Table of change in volume per atom, substitution energy and distance to the site's neighbours for carbon-doped crystals

The workflow computed change in volume per atom, substitution energy and distance to the site's neighbours for 9 carbon-doped crystals. It used r2SCAN as the method and GPAW 26.7.0 as the program. The results are collected in the following table.

```
crystal,crystal structure,defect,change in volume (%),substitution energy (eV),mean distance to neighbours (Å)
OsAs2,Pnnm,"C-doped, cell of 24 atoms",-1.5,4.009,2.328
GaB2As3,P3m1,"C-doped, cell of 24 atoms",-0.2,2.986,2.150
SiGe7,Amm2,"C-doped, cell of 32 atoms",-3.8,2.168,2.091
Si5Ge2,Imm2,"C-doped, cell of 28 atoms",-4.8,1.345,2.012
NbH2,fluorite,"C-doped, cell of 24 atoms",4.5,1.645,1.986
Ge3N4,I-43d,"C-doped, cell of 28 atoms",1.1,2.190,1.909
Si3Ge3N8,R3,"C-doped, cell of 28 atoms",1.2,2.683,1.871
Si2GeN4,P2_1/m,"C-doped, cell of 28 atoms",1.3,3.417,1.817
BN,wurtzite,"C-doped, cell of 36 atoms",0.9,4.593,1.578
```

The substitution energy is highest for C-doped BN (4.593 eV) and lowest for C-doped Si5Ge2 (1.345 eV). Knowing the distance to the site's neighbours of a crystal in this table says little about its substitution energy. The 5 crystals that contain germanium have a mean substitution energy of 2.361 eV. The other crystals have a mean substitution energy of 3.308 eV. Defect energies are given for atoms exchanged with the pure elements. The defects carry no charge.